## Crystals of three elements: minimum direct gap and formation energy

The following data cover 8 crystals of three elements. Their minimum direct gap and formation energy were calculated with LDA, using VASP 6.6.1. The column of mean atomic mass follows directly from each formula rather than from the calculations.

```json
[
  {"crystal": "CeSeO", "structure": "half-Heusler", "minimum direct gap (eV)": 1.09, "mean atomic mass (u)": 78.36, "formation energy (eV/atom)": -1.97},
  {"crystal": "MoSeS", "structure": "P-6m2", "minimum direct gap (eV)": 0.97, "mean atomic mass (u)": 68.99, "formation energy (eV/atom)": -0.90},
  {"crystal": "CeFe4P12", "structure": "Im-3", "minimum direct gap (eV)": 0.53, "mean atomic mass (u)": 43.25, "formation energy (eV/atom)": -0.84},
  {"crystal": "ScGaN2", "structure": "C2/m", "minimum direct gap (eV)": 1.32, "mean atomic mass (u)": 35.67, "formation energy (eV/atom)": -1.29},
  {"crystal": "MgZn3O4", "structure": "C2/m", "minimum direct gap (eV)": 1.89, "mean atomic mass (u)": 35.56, "formation energy (eV/atom)": -2.00},
  {"crystal": "GaAlN2", "structure": "R3m", "minimum direct gap (eV)": 2.89, "mean atomic mass (u)": 31.18, "formation energy (eV/atom)": -1.26},
  {"crystal": "Al2GaN3", "structure": "P6_3mc", "minimum direct gap (eV)": 3.39, "mean atomic mass (u)": 27.62, "formation energy (eV/atom)": -1.43},
  {"crystal": "Li8TiO6", "structure": "P6_3cm", "minimum direct gap (eV)": 4.29, "mean atomic mass (u)": 13.29, "formation energy (eV/atom)": -2.47}
]
```

Crystals with a higher mean atomic mass tend to have a smaller minimum direct gap. CeSeO is an exception: its mean atomic mass is higher than that of CeFe4P12 (78.36 u against 43.25 u), yet its minimum direct gap is larger (1.09 eV against 0.53 eV).